**Table of band gap and density for crystals of space group R3 that contain oxygen**

The table lists the band gap and density of 11 crystals of space group R3 that contain oxygen, calculated with PBE in VASP.

```
crystal     band gap (eV)  density (g/cm³)
FeNi2SbO6            0.00              6.2
MgZn3Cu2O6           0.00              5.0
Sc2MnFeO6            0.00              4.5
ScTiBi2O6            0.00              7.6
LaScRu2O6            0.00              6.5
Al2In2S3O3           0.00              4.7
Sc2FeRuO6            0.00              5.1
Li2PbTeO6            1.02              6.5
In3BiO6              1.74              7.6
TiAg2WO6             1.77              7.5
LaAlBi2O6            2.84              7.6
```

Crystals with a larger band gap mostly have a higher density as well. Li2PbTeO6 and ScTiBi2O6 run counter to this tendency. The band gap of Li2PbTeO6 (1.02 eV) exceeds that of ScTiBi2O6 (0.00 eV), whereas the density of Li2PbTeO6 (6.5 g/cm³) is lower than that of ScTiBi2O6 (7.6 g/cm³). Averaged over the 3 crystals that contain bismuth, the density is 7.6 g/cm³. For the rest it is 5.8 g/cm³.